Crystals of space group P6_3/mmc that contain selenium: calculated elastic constant C12 and elastic constant C44

I ran SevenNet-0 calculations in SevenNet for 7 crystals of space group P6_3/mmc that contain selenium, and the table below gives the elastic constant C12 and elastic constant C44 that came out of them.

```
crystal,C12 (GPa),C44 (GPa)
AlInSe3,68.7,19.3
LiTaSe2,66.4,16.8
ScInSe3,66.0,17.0
Zr2SeC,73.7,67.6
GaInSe3,57.5,20.7
Na2Se,43.5,13.6
AlAuSe2,24.8,5.7
```

Zr2SeC comes out with the highest elastic constant C12 in the table (73.7 GPa), and AlAuSe2 with the lowest elastic constant C12 (24.8 GPa). The elastic constant C44 and the elastic constant C12 broadly go together here, so that a higher elastic constant C44 usually comes with a higher elastic constant C12. An example that does not follow the pattern is GaInSe3, whose elastic constant C44 of 20.7 GPa exceeds the 16.8 GPa of LiTaSe2, while the elastic constant C12 of GaInSe3 (57.5 GPa) is lower than that of LiTaSe2 (66.4 GPa).